Volume per atom and density of states near the Fermi level for a set of crystals of the Cu3Au type: calculated values

Calculations with SCAN in GPAW were carried out for 9 crystals of the Cu3Au type. The table gives the resulting volume per atom and density of states near the Fermi level. Unlike the other columns, the mean atomic mass is derived from the formula alone and was not calculated.

| crystal | volume per atom (Å³) | mean atomic mass (u) | DOS within 0.2 eV of the Fermi level (states/eV per atom) |
|---|---|---|---|
| Al3Cu | 14.661 | 36 | 0.4 |
| Al3Rh | 14.153 | 46 | 0.3 |
| AlCo3 | 11.513 | 51 | 0.4 |
| LiGa3 | 15.946 | 54 | 0.3 |
| Ga3Rh | 14.489 | 78 | 0.5 |
| NiMo3 | 14.182 | 87 | 0.8 |
| VPd3 | 14.488 | 93 | 0.8 |
| HfRu3 | 14.910 | 120 | 1.1 |
| PtMo3 | 15.114 | 121 | 0.7 |

A higher mean atomic mass mostly goes together with a higher density of states near the Fermi level in this table. One departure from the trend concerns LiGa3 and Al3Cu. With a mean atomic mass of 54 u, LiGa3 lies above Al3Cu at 36 u, but its density of states near the Fermi level, 0.3 states/eV per atom, is lower than that of Al3Cu, 0.4 states/eV per atom. The mean density of states near the Fermi level is 0.4 states/eV per atom for the 3 crystals that contain aluminium and 0.7 states/eV per atom for all other crystals in the table.